Crystals that contain phosphorus: Poisson's ratio, volume per atom and maximum zone-centre phonon frequency without LO shift

Calculated with PET-OMat-S in UPET, the Poisson's ratio, volume per atom and maximum zone-centre phonon frequency without LO shift of 13 crystals that contain phosphorus are collected in the table below.

| crystal | Poisson's ratio | volume per atom (Å³) | max. phonon at Γ, no LO shift (cm⁻¹) |
|---|---|---|---|
| Cs2SnPCl (P-6m2) | 0.39 | 43.1 | 212.1 |
| Ba2PbP2 (Cmc2_1) | 0.30 | 33.1 | 249.4 |
| Al2AsP (R-3m) | 0.29 | 17.5 | 299.3 |
| Mn3Pd3AsP2 (P-6) | 0.38 | 14.7 | 318.7 |
| GaIn4Sb3P2 (R3m) | 0.28 | 31.0 | 320.5 |
| Mg4PbAs2P2 (P4/mmm) | 0.33 | 25.5 | 374.7 |
| Al4Sb2AsP (Pm) | 0.27 | 25.9 | 388.9 |
| Li2FeP2Te6 (P312) | 0.27 | 26.7 | 399.1 |
| Al3SbAsP (P3m1) | 0.26 | 24.7 | 407.6 |
| Al5GaAs3P3 (Cm) | 0.25 | 22.2 | 417.5 |
| MnRuP2 (P2_1/m) | 0.26 | 12.5 | 426.2 |
| NaFeP2S7 (C2) | 0.28 | 24.6 | 563.0 |
| InB4P5 (Cm) | 0.19 | 13.9 | 734.2 |

The highest Poisson's ratio in the table belongs to Cs2SnPCl (0.39), the lowest to InB4P5 (0.19). Where the maximum zone-centre phonon frequency without LO shift is higher, the Poisson's ratio is usually lower. The tendency does not hold for NaFeP2S7 and Al3SbAsP. Of the two, NaFeP2S7 has the higher maximum zone-centre phonon frequency without LO shift (563.0 cm⁻¹ against 407.6 cm⁻¹), while its Poisson's ratio is higher: 0.28 against 0.26. Nearly equal in maximum zone-centre phonon frequency without LO shift, at 318.7 cm⁻¹ and 320.5 cm⁻¹, Mn3Pd3AsP2 and GaIn4Sb3P2 still differ clearly in Poisson's ratio, at 0.38 and 0.28.